### Maximum atomic spin moment, gap between filled and empty levels and outward shift of the neighbours across antimony vacancies

Using VASP 6.6.1 with r2SCAN, we computed the maximum atomic spin moment, gap between filled and empty levels and outward shift of the neighbours of 8 antimony vacancies. The table summarizes the results.

```
crystal      crystal structure                                             defect  max. spin moment of an atom (μB)  gap between filled and empty levels (eV)  mean outward shift of neighbours (Å)
Y3Au3Sb4                 I-43d                       Sb vacancy, cell of 39 atoms                             0.050                                      0.00                                  -0.1
Al4Sb2AsP                  R3m         Sb vacancy (site 1 of 2), cell of 31 atoms                             0.080                                      0.00                                  -0.2
Na3Sb                 P6_3/mmc                       Sb vacancy, cell of 23 atoms                             0.016                                      0.00                                   0.1
Al7Sb2As2P3                R3m         Sb vacancy (site 1 of 2), cell of 55 atoms                             0.073                                      0.00                                  -0.2
BSbO4                      I-4                       Sb vacancy, cell of 23 atoms                             1.017                                      0.03                                   0.4
Al3SbP2                     Cc                       Sb vacancy, cell of 35 atoms                             0.124                                      0.11                                  -0.2
SbTeCl                       –                Sb vacancy, sheet, cell of 35 atoms                             0.197                                      0.27                                  -0.1
Sb2S3                        –  Sb vacancy (3-fold site), sheet, cell of 29 atoms                             0.189                                      0.51                                   0.4
```

Crystals with a larger gap between filled and empty levels tend to have a larger maximum atomic spin moment as well. Despite a gap between filled and empty levels of 0.51 eV, larger than the 0.03 eV of the Sb vacancy in BSbO4, the Sb vacancy in Sb2S3 has a maximum atomic spin moment of 0.189 μB, which is smaller than the 1.017 μB of the Sb vacancy in BSbO4.